Here we compare 10 crystals of space group Amm2. We calculate their density and minimum direct gap with PBE, using Quantum ESPRESSO. The formula fixes the mean atomic mass, so no calculation enters it.

| crystal | density (g/cm³) | minimum direct gap (eV) | mean atomic mass (u) |
|---|---|---|---|
| ScNbPb2O6 | 7.503 | 2.87 | 64.8 |
| NbVTl6O8 | 7.118 | 2.22 | 93.6 |
| BaSrZr2O6 | 5.656 | 3.54 | 50.3 |
| Sr2TiSnO6 | 5.506 | 3.11 | 43.8 |
| ZrGe3O8 | 5.357 | 2.08 | 36.4 |
| ZrSiGe2O6 | 4.540 | 3.15 | 36.1 |
| MgNb2SnO8 | 4.457 | 2.14 | 38.1 |
| KNbO3 | 4.456 | 3.09 | 36.0 |
| CaZn3O4 | 4.406 | 1.32 | 37.5 |
| KYTi2O6 | 4.382 | 2.83 | 32.0 |

Of all entries, ScNbPb2O6 shows the highest density (7.503 g/cm³), while KYTi2O6 shows the lowest density (4.382 g/cm³). The mean atomic mass and the density mostly go up together in this table.

Compare MgNb2SnO8 and ZrGe3O8. The mean atomic mass of MgNb2SnO8 is higher, 38.1 u against 36.4 u, but its density is lower: 4.457 g/cm³ against 5.357 g/cm³. The volume per atom explains the result. For MgNb2SnO8 it is 14.2 Å³, for ZrGe3O8 only 11.3 Å³. Since density is the mean atomic mass divided by this volume, MgNb2SnO8 ends up less dense even though its atoms weigh more.